The change in volume per atom and distance to the site's neighbours of 15 point defects in crystals that contain sulfur fill the table below. None of these numbers is measured. SevenNet computes them all with SevenNet-l3i5.

```
crystal	crystal structure	defect	change in volume (%)	mean distance to neighbours (Å)
ZnS	zinc blende	Ni-doped, cell of 32 atoms	-0.9	2.275
Cr2CdS4	spinel	Al-doped, cell of 28 atoms	-1.9	2.317
MnZnS2	P3m1	25% Cu	-3.9	2.321
ScNbCS	R3m	25% B	1.5	2.349
CuS	P6_3/mmc	5.56% As	0.6	2.370
Cu2HgGeS4	Pmn2_1	Ga-doped, cell of 32 atoms	-1.6	2.376
PtS	P4_2/mmc	As-doped, −1% biaxial strain in the (001) plane, cell of 32 atoms	0.8	2.386
Mg2Zn3CdS6	P3m1	Li-doped, cell of 36 atoms	-0.7	2.416
CdS	wurtzite	Mg-doped, cell of 36 atoms	-0.7	2.486
LaLuSO2	P3m1	Sr-doped, +1.5% biaxial strain in the (0001) plane, cell of 35 atoms	1.1	2.558
Mg6SeSO4	P-3m1	Br-doped, cell of 48 atoms	1.7	2.643
CdS2	Pa-3	Br-doped, cell of 24 atoms	2.1	2.779
AlIn3S6	R3	Pb-doped, cell of 40 atoms	3.4	2.798
LaCuSO	P4/nmm	Br-doped, cell of 32 atoms	2.4	3.023
BaCu2S2	I4/mmm	Cs-doped, cell of 25 atoms	2.1	3.382
```

Crystals with a larger distance to the site's neighbours mostly have a larger change in volume per atom as well. With a distance to the site's neighbours of 2.486 Å, Mg-doped CdS outranks ScNbCS with 25% B at 2.349 Å. Its change in volume per atom, however, comes out smaller: -0.7 % for Mg-doped CdS against 1.5 % for ScNbCS with 25% B.

With a distance to the site's neighbours of 2.349 Å against 2.376 Å, ScNbCS with 25% B and Ga-doped Cu2HgGeS4 look alike, yet their changes in volume per atom differ clearly: 1.5 % for ScNbCS with 25% B, -1.6 % for Ga-doped Cu2HgGeS4. Split the table in two: 3 crystals contain zinc and average a change in volume per atom of -1.8 %, and the remaining ones average 1.0 %.